**Table of mean nearest-neighbour distance, elastic constant C11 and transverse speed of sound for crystals of space group R-3m that contain oxygen**

Values of mean nearest-neighbour distance, elastic constant C11 and transverse speed of sound for 9 crystals of space group R-3m that contain oxygen. They were calculated in SevenNet 0.13.0 with SevenNet-l3i5. The column for mean atomic mass is not computed. It is taken from the chemical formula.

| crystal | mean atomic mass (u) | mean nearest-neighbour distance (Å) | C11 (GPa) | transverse speed of sound (km/s) |
|---|---|---|---|---|
| Mg2AlGa3O8 | 29.5 | 1.97 | 289.4 | 4.028 |
| Mg2Sc3AlO8 | 24.2 | 2.01 | 251.9 | 4.571 |
| ZnCd4O5 | 59.5 | 2.33 | 176.1 | 2.224 |
| ScAuO2 | 68.5 | 2.09 | 171.9 | 2.099 |
| BaPt4O8 | 80.4 | 2.13 | 170.6 | 2.013 |
| LaTaS2O2 | 69.3 | 2.44 | 161.0 | 2.463 |
| LaTaTe2O2 | 101.2 | 2.64 | 148.0 | 1.891 |
| LaTaSe2O2 | 85.0 | 2.51 | 139.4 | 2.119 |
| RbBiO2 | 81.6 | 2.59 | 124.5 | 2.102 |

The elastic constant C11 of Mg2AlGa3O8 is 289.4 GPa, the highest here. The elastic constant C11 of RbBiO2 is 124.5 GPa, the lowest here. A higher elastic constant C11 mostly goes with a smaller mean nearest-neighbour distance in this table. An example that breaks the trend is ZnCd4O5, whose elastic constant C11 of 176.1 GPa is higher than the 171.9 GPa of ScAuO2, but whose mean nearest-neighbour distance of 2.33 Å is larger than the 2.09 Å of ScAuO2. The 3 crystals that contain lanthanum have a mean elastic constant C11 of 149.5 GPa. The others have a mean elastic constant C11 of 197.4 GPa.